The table below lists the defect formation energy and maximum shift of a host atom of 8 carbon interstitials in crystals that contain tungsten, calculated at the PET-OMAD-S level with UPET.

```
crystal    crystal structure                            defect  defect formation energy (eV)  max. shift of a host atom (Å)
W3Mo                    Cmmm  C interstitial, cell of 37 atoms                          1.51                           0.38
W                        bcc  C interstitial, cell of 33 atoms                          1.78                           0.36
Ir2RuWO8                Cmmm  C interstitial, cell of 25 atoms                          3.12                           0.93
Hf2TiWSi8               C222  C interstitial, cell of 25 atoms                          2.41                           0.34
W2C                     Pbcn  C interstitial, cell of 25 atoms                          1.51                           0.13
WMo5                  P4/mmm  C interstitial, cell of 25 atoms                          1.56                           0.36
RuWN2                   P3m1  C interstitial, cell of 33 atoms                          5.50                           0.59
WMoC2                   Pmm2  C interstitial, cell of 33 atoms                          4.72                           0.06
```

In this table there is no clear relationship between maximum shift of a host atom and defect formation energy. The defects are neutral, and their energies are for atoms exchanged with the pure elements.